Point defects in crystals that contain bromine: calculated maximum atomic spin moment and maximum gap near the Fermi level

Using PBE calculations run in CP2K, the maximum atomic spin moment and maximum gap near the Fermi level were determined for 11 point defects in crystals that contain bromine. The results are shown below.

```
crystal     crystal structure                                          defect  max. spin moment of an atom (μB)  max. gap near the Fermi level (eV)
NaLiBrCl                  R3m                    Li vacancy, cell of 27 atoms                              0.20                                 4.5
Na3BrO                  Pm-3m                       S-doped, cell of 40 atoms                              0.22                                 2.0
CaPdBr6                   R-3                      Ir-doped, cell of 32 atoms                              0.43                                 0.4
LaSeBr                   Pnma                                           25% S                              0.52                                 1.1
PbBr2                       –                                 6.25% Sb, sheet                              0.53                                 2.3
MoBr2O2                     –                                   25% Cl, sheet                              0.62                                 0.9
AuBr                     Fddd  6.25% S, +2% biaxial strain in the (110) plane                              0.67                                 1.6
Cs3BiSbBr9               P3m1     Br vacancy (next to 1 Sb), cell of 27 atoms                              0.84                                 1.2
Li4Br3Cl                Pm-3m                       S-doped, cell of 32 atoms                              0.85                                 4.1
Li2BrCl                P4/mmm                      Mg-doped, cell of 32 atoms                              0.94                                 4.1
Na6BrCl5                 Cmmm                      Pb-doped, cell of 24 atoms                              0.98                                 3.4
```

Comparing the maximum gap near the Fermi level with the maximum atomic spin moment across the table reveals no clear trend. The 4 crystals that contain chlorine have a mean maximum gap near the Fermi level of 4.0 eV, while the mean for the remaining crystals is 1.4 eV. The maximum gap near the Fermi level ranges from 0.4 eV for Ir-doped CaPdBr6 to 4.5 eV for the Li vacancy in NaLiBrCl.